For 11 tin interstitials we collect here the defect formation energy and maximum shift of a host atom, obtained from calculations with r2SCAN in the unnamed code.

| crystal | crystal structure | defect | defect formation energy (eV) | max. shift of a host atom (Å) |
|---|---|---|---|---|
| GeSn | zinc blende | Sn interstitial, cell of 33 atoms | 3.722 | 0.14 |
| Li3Ag3Sn2 | Pmm2 | Sn interstitial, −1% biaxial strain in the (001) plane, cell of 33 atoms | 1.731 | 2.67 |
| AuSn4 | C2/c | Sn interstitial, cell of 31 atoms | 1.716 | 2.08 |
| Sc2Au2GeSn | P-4m2 | Sn interstitial, cell of 25 atoms | 2.557 | 2.61 |
| SnO2 | P4_2/nmc | Sn interstitial, cell of 25 atoms | 10.121 | 0.39 |
| SiSn | zinc blende | Sn interstitial, cell of 33 atoms | 3.732 | 1.63 |
| Cu6SnO8 | Fm-3m | Sn interstitial, cell of 31 atoms | 1.215 | 0.04 |
| GeSn2C | P-4m2 | Sn interstitial, cell of 33 atoms | 2.692 | 1.62 |
| HfSn3SeS7 | R3m | Sn interstitial, cell of 25 atoms | 0.112 | 0.28 |
| Si3Ge2SnN8 | Pm | Sn interstitial, cell of 43 atoms | 4.347 | 2.35 |
| YSn3 | Cu3Au type | Sn interstitial, cell of 33 atoms | 3.777 | 0.54 |

Knowing the defect formation energy of a crystal here tells us little about its maximum shift of a host atom, since the two do not appear to be related in any clear way. The maximum shift of a host atom is largest for the Sn interstitial in Li3Ag3Sn2 (2.67 Å) and smallest for the Sn interstitial in Cu6SnO8 (0.04 Å). The Sn interstitial in SiSn and the Sn interstitial in YSn3 have almost equal defect formation energy, 3.732 eV and 3.777 eV, yet their maximum shift of a host atom is quite different: 1.63 Å for the first and 0.54 Å for the second. The energies listed are for neutral defects, where atoms are exchanged with the pure elements.